The table lists the electron affinity, ionisation energy and minimum direct gap of 18 films that contain aluminium, calculated with PBE in Quantum ESPRESSO. Before these calculations, all structures had been relaxed with PBEsol.

| crystal | crystal structure | film | electron affinity (eV) | ionisation energy (eV) | minimum direct gap (eV) |
|---|---|---|---|---|---|
| AlCoO3(10-11) | R-3 | 7.9 Å | 5.613 | 5.814 | 0.25 |
| TaAlO4(001) | C2/m | 12.3 Å | 2.898 | 6.829 | 4.04 |
| AlGa3O6(0001) | – | 9 Å, Al at the surface | 3.670 | 6.833 | 3.18 |
| AlSb(110) | – | 13 Å, Sb at the surface | 4.187 | 4.815 | 1.23 |
| Al7Sb2As5(110) | – | 14 Å, Sb at the surface | 4.421 | 4.702 | 0.97 |
| Al2TeC(11-20) | R3m | 9.1 Å | 3.939 | 4.397 | 0.61 |
| Ga3AlN4(010) | Cm | 7.9 Å | 3.769 | 5.753 | 1.98 |
| AlF3(10-10) | R-3c | 7.1 Å | 3.706 | 9.772 | 6.07 |
| Al4InP5(11-20) | R3m | 7.8 Å | 4.289 | 5.657 | 1.58 |
| AlB2N3(100) | I-4m2 | 8.1 Å | 3.873 | 5.351 | 1.48 |
| Al2SbAs(11-20) | R3m | 12.6 Å | 4.266 | 4.947 | 1.21 |
| ScAlIn2N4(110) | – | 9 Å, Al at the surface | 4.050 | 4.253 | 0.89 |
| Al2SiO5(001) | Cmcm | 9.1 Å | 2.699 | 7.914 | 5.35 |
| Sc3AlInN5(110) | I4mm | 8.9 Å | 2.956 | 3.816 | 0.86 |
| Al2O3(0001) | R-3c | 6.5 Å | 1.890 | 6.988 | 5.13 |
| LiAlO2(001) | P4_12_12 | 4.7 Å | 2.531 | 6.068 | 3.54 |
| AlAs(11-20) | wurtzite | 8.0 Å | 3.820 | 5.497 | 1.68 |
| GaAlN2(110) | P4/mmm | 8.3 Å | 3.304 | 4.310 | 1.79 |

Most crystals with a larger electron affinity show a smaller minimum direct gap. Compare Al4InP5(11-20) and Sc3AlInN5(110). The electron affinity is 4.289 eV for Al4InP5(11-20) and 2.956 eV for Sc3AlInN5(110), and the minimum direct gap is 1.58 eV for Al4InP5(11-20) and 0.86 eV for Sc3AlInN5(110). The crystal with the larger electron affinity thus has the larger minimum direct gap, against the tendency. The 3 crystals that contain antimony have a mean electron affinity of 4.291 eV. The others average 3.534 eV.